## Crystals that contain indium: volume per atom and formation energy

Calculated values of volume per atom and formation energy are reported here for 14 crystals that contain indium. All calculations used r2SCAN as implemented in VASP. The results do not address whether each crystal can be made. Not all of them have been made, and some exist only on paper.

| crystal | structure | volume per atom (Å³) | formation energy (eV/atom) |
|---|---|---|---|
| Sc5In2N7 | C2/m | 11.8 | -1.54 |
| Sc2Al2InN5 | C2/c | 10.5 | -1.34 |
| InAg | P4mm | 20.8 | 0.02 |
| In2Ni3Sn2 | C2/m | 17.8 | -0.19 |
| In6O | R-3m | 30.6 | -0.25 |
| La2In8Co | P4/mmm | 24.8 | -0.43 |
| YSc2In2N5 | Cmcm | 12.7 | -1.21 |
| GaInTeSe | Fmmm | 28.8 | -0.46 |
| AlIn2SbN2 | I-4m2 | 18.4 | -0.36 |
| InS | I4/mcm | 25.6 | -0.58 |
| GaInSe2 | P4/mmm | 23.0 | -0.46 |
| In6Sb5N | P31m | 30.9 | -0.13 |
| Y2AlInN4 | P-4m2 | 14.9 | -1.17 |
| Sc2InCuO4 | P-6m2 | 13.6 | -2.67 |

The data show a tendency for formation energy to increase with volume per atom: entries with a larger volume per atom mostly have a higher formation energy. Compared with In2Ni3Sn2, InS has a larger volume per atom (25.6 Å³ against 17.8 Å³) but a lower formation energy (-0.58 eV/atom against -0.19 eV/atom), contrary to the tendency.